Density and bulk modulus of crystals of space group Cm

Listed below are density and bulk modulus for 14 crystals of space group Cm. None of the values is measured, since all come from PET-OMat-S calculations in UPET.

```
crystal,density (g/cm³),bulk modulus (GPa)
Pt3Ir5Si8,12.38,197.2
Hf5PCN3,12.37,216.4
Co4NiCu5,8.96,167.2
VMoSiGe3,7.42,151.5
Mn2BiSbO6,6.60,76.4
Al2Ga3Sb3N2,5.31,71.2
CoNi2PdSi8,5.09,145.4
AlGa5In2As8,4.96,57.6
SiGe3C,4.82,90.4
Al4BiSb3,4.56,44.8
Be6TeSe5,4.38,69.5
Si4GeSn3,4.29,56.5
Sc2FeSbO6,3.64,54.5
SrMg2Al2,2.43,36.1
```

Across the table, the density is highest for Pt3Ir5Si8 and lowest for SrMg2Al2. The two values are 12.38 g/cm³ and 2.43 g/cm³. Crystals with a higher bulk modulus tend to have a higher density. CoNi2PdSi8 runs against this tendency when compared with Mn2BiSbO6. Its bulk modulus is higher, with 145.4 GPa as opposed to 76.4 GPa. Its density, however, is lower, with 5.09 g/cm³ as opposed to 6.60 g/cm³. Crystals that contain aluminium number 4 in this table. Their mean density is 4.31 g/cm³, compared with 7.00 g/cm³ for the others.